## Crystals of space group Imm2: minimum direct gaps

This page gathers minimum direct gaps for 12 crystals of space group Imm2. None of these numbers are measured. They come from PBEsol calculations run in VASP 6.6.1. We list the mean atomic mass for reference. It is obtained from the formula alone.

| crystal | mean atomic mass (u) | minimum direct gap (eV) |
|---|---|---|
| AlGaInSb3 | 96.1 | 0.19 |
| Mg2Hg3O5 | 73.0 | 0.28 |
| Al3Ga2Sb5 | 82.9 | 0.79 |
| YGa3InN5 | 48.3 | 0.80 |
| MgPb2TeSe2 | 120.7 | 0.80 |
| MgCd2SeS2 | 65.4 | 1.48 |
| Cd2PbTe3 | 135.8 | 1.48 |
| ScGaCu2O4 | 38.2 | 1.49 |
| CsRbIn2BrCl5 | 70.5 | 1.69 |
| Mg5Te2Se2S | 56.7 | 1.95 |
| Al2Ga3N5 | 33.3 | 2.55 |
| TiGeO4 | 30.7 | 3.61 |

TiGeO4 comes out on top in minimum direct gap, at 3.61 eV, while AlGaInSb3 sits at the bottom with 0.19 eV. If you compare pairs of crystals, the one with the higher mean atomic mass mostly has the smaller minimum direct gap. Compare Cd2PbTe3 with Mg2Hg3O5: Cd2PbTe3 has a higher mean atomic mass (135.8 u versus 73.0 u), and still its minimum direct gap of 1.48 eV is larger than the 0.28 eV of Mg2Hg3O5. Likewise, CsRbIn2BrCl5 and YGa3InN5 do not follow the pattern. Although the mean atomic mass of CsRbIn2BrCl5 (70.5 u) is higher than that of YGa3InN5 (48.3 u), the minimum direct gap of CsRbIn2BrCl5 (1.69 eV) is larger than that of YGa3InN5 (0.80 eV).